Calculations with PBEsol in Quantum ESPRESSO 7.5 yield the work function, mean nearest-neighbour distance and surface energy of 7 films with (001) faces, which the table collects.

\begin{tabular}{lrrrrr}
\hline
crystal & crystal structure & film & work function (eV) & mean nearest-neighbour distance (Å) & surface energy (J/m²) \\
\hline
Al3Ag(001) & C2/m & 14.4 Å & 4.170 & 2.741 & 1.05 \\
WSi2(001) & I4/mmm & 15.6 Å & 4.526 & 2.566 & 2.83 \\
FeCo2(001) & I4/mmm & 5.3 Å & 4.755 & 2.462 & 3.04 \\
Cd2P3I(001) & C2/c & 14.7 Å & 4.949 & 2.460 & 0.74 \\
CuSe2(001) & Pa-3 & 9.1 Å & 5.086 & 2.404 & 0.30 \\
IrS2(001) & Pa-3 & 8.5 Å & 5.052 & 2.285 & 0.74 \\
Ba2CuO3(001) & Immm & 19.5 Å & 1.700 & 2.183 & 0.47 \\
\hline
\end{tabular}

The surface energy ranges from 0.30 J/m² for CuSe2(001) to 3.04 J/m² for FeCo2(001). The surface energy and the mean nearest-neighbour distance mostly rise together: crystals with a higher surface energy usually show a larger mean nearest-neighbour distance. FeCo2(001) and Al3Ag(001) go against this tendency: FeCo2(001) has the higher surface energy of the two (3.04 J/m² against 1.05 J/m²), yet its mean nearest-neighbour distance, 2.462 Å, is smaller than that of Al3Ag(001), 2.741 Å.